We report here the density of states near the Fermi level, maximum shift of a host atom and defect formation energy of 7 point defects in crystals that contain aluminium, each calculated with PBEsol in the unnamed plane-wave code.

```
crystal     crystal structure                                     defect  DOS within 0.4 eV of the Fermi level (states/eV per atom)  max. shift of a host atom (Å)  defect formation energy (eV)
Ti3Al2Mo                P-3m1        Mo-on-Al antisite, cell of 54 atoms                                                      0.596                           0.24                           0.4
La2Al2I              P6_3/mmc               La vacancy, cell of 29 atoms                                                      0.556                           0.06                           2.8
AlCo                CsCl type               Co vacancy, cell of 31 atoms                                                      0.445                           0.06                           0.1
Zr5Al2C3                 R-3m  C vacancy (site 2 of 2), cell of 29 atoms                                                      0.444                           0.07                           3.1
Al2Ni3Cu3               P-4m2               Al vacancy, cell of 31 atoms                                                      0.412                           0.09                           3.0
La2Al2GaAs               Imm2        As-on-Ga antisite, cell of 30 atoms                                                      0.395                           0.06                          -0.2
Sr4AlMoO8                Cmmm          Mo interstitial, cell of 29 atoms                                                      0.276                           0.65                           8.3
```

- The defect formation energy ranges from -0.2 eV for the As-on-Ga antisite in La2Al2GaAs to 8.3 eV for the Mo interstitial in Sr4AlMoO8.
- A larger maximum shift of a host atom is, for most entries, accompanied by a higher defect formation energy.
- For the Mo-on-Al antisite in Ti3Al2Mo and the C vacancy in Zr5Al2C3, the trend does not hold: the maximum shift of a host atom is 0.24 Å for the Mo-on-Al antisite in Ti3Al2Mo and 0.07 Å for the C vacancy in Zr5Al2C3, whereas the defect formation energy is 0.4 eV and 3.1 eV, respectively, so the defect formation energy of the Mo-on-Al antisite in Ti3Al2Mo is lower.